**Computed electronic permittivity and band gap across a set of crystals of three elements**

This table reports the electronic permittivity and band gap of 11 crystals of three elements, calculated with PBEsol using VASP 6.6.1. All crystal structures were relaxed beforehand with PBE. As for the mean atomic mass, it is fixed by the formula and does not depend on the calculations.

```
crystal          structure  electronic relative permittivity  mean atomic mass (u)  band gap (eV)
SrCa2F6             I4/mmm                               2.3                 31.31           6.71
K2NaCl3              P-3m1                               2.4                 34.59           4.81
SrPbCl4               R-3m                               3.8                 72.77           4.01
Rb2BrCl             P4/mmm                               2.8                 71.57           3.92
CsCdF3    cubic perovskite                               2.6                 60.46           3.08
Al2BN3                P3m1                               4.9                 17.80           2.96
ScInN2                R-3m                               9.4                 46.95           1.80
Si2GeN4               Imma                               5.9                 26.40           1.76
Na3TaSe4             I-43m                               5.7                 70.73           1.59
Al4AsP3               Amm2                               8.7                 34.47           1.23
SiSnC2              P6_3mc                               8.5                 42.70           1.03
```

Moving to entries with a higher electronic permittivity, one usually finds that the band gap is smaller. An exception is SrPbCl4: its electronic permittivity (3.8) is higher than that of CsCdF3 (2.6), yet its band gap, 4.01 eV, is larger than that of CsCdF3 (3.08 eV).

With 9.4, ScInN2 shows the highest electronic permittivity in the table, while the lowest electronic permittivity, 2.3, belongs to SrCa2F6. A mean electronic permittivity of 3.0 is found for the 3 entries that contain chlorine, while the remaining entries give 6.0.